**Computed estimated Vickers hardness, transverse speed of sound and mean nearest-neighbour distance for crystals of space group P6_3mc**

For 7 crystals of space group P6_3mc I ran r2SCAN calculations in the unnamed plane-wave code to get the estimated Vickers hardness, transverse speed of sound and mean nearest-neighbour distance. The values are in the table.

| crystal | estimated Vickers hardness (GPa) | transverse speed of sound (km/s) | mean nearest-neighbour distance (Å) |
|---|---|---|---|
| AlGaInN3 | 13.5 | 4.0 | 1.94 |
| Ga2InN3 | 12.8 | 3.6 | 1.97 |
| GeC | 24.6 | 5.3 | 1.98 |
| AlGaInP3 | 6.8 | 3.4 | 2.40 |
| Ga2InAs3 | 5.8 | 2.7 | 2.49 |
| AlGaInAs3 | 5.7 | 2.8 | 2.49 |
| AlGaInSb3 | 4.2 | 2.3 | 2.70 |

On the whole the estimated Vickers hardness goes up with the transverse speed of sound, with some exceptions. AlGaInAs3 and Ga2InAs3 do not fit the trend: transverse speed of sound 2.8 km/s against 2.7 km/s, yet estimated Vickers hardness 5.7 GPa against 5.8 GPa, so the estimated Vickers hardness of AlGaInAs3 is lower.